Crystals that contain phosphorus: density and density of states near the Fermi level

This table gives 9 crystals that contain phosphorus with their density and density of states near the Fermi level, calculated in VASP with PBE.

| crystal | structure | density (g/cm³) | DOS within 0.2 eV of the Fermi level (states/eV per atom) |
|---|---|---|---|
| Ni3Ag2P | R-3m | 8.87 | 0.70 |
| TaNb3P4 | Pm | 7.04 | 0.69 |
| AlInP2 | R-3m | 4.52 | 0.49 |
| Zn2HgAsP | P4mm | 6.48 | 0.43 |
| ZnInNiP | P3m1 | 6.38 | 0.40 |
| CdGeAsP | R3m | 4.74 | 0.36 |
| In2PTe | Imma | 5.67 | 0.24 |
| Ca4Bi2PN | Amm2 | 4.81 | 0.21 |
| AlBPN | Pm | 2.90 | 0.11 |

The highest density of states near the Fermi level belongs to Ni3Ag2P (0.70 states/eV per atom), the lowest density of states near the Fermi level to AlBPN (0.11 states/eV per atom). A higher density generally goes with a higher density of states near the Fermi level here, though not in every case. In2PTe and AlInP2 go against this: In2PTe has the higher density (5.67 g/cm³ against 4.52 g/cm³) but the lower density of states near the Fermi level (0.24 states/eV per atom against 0.49 states/eV per atom).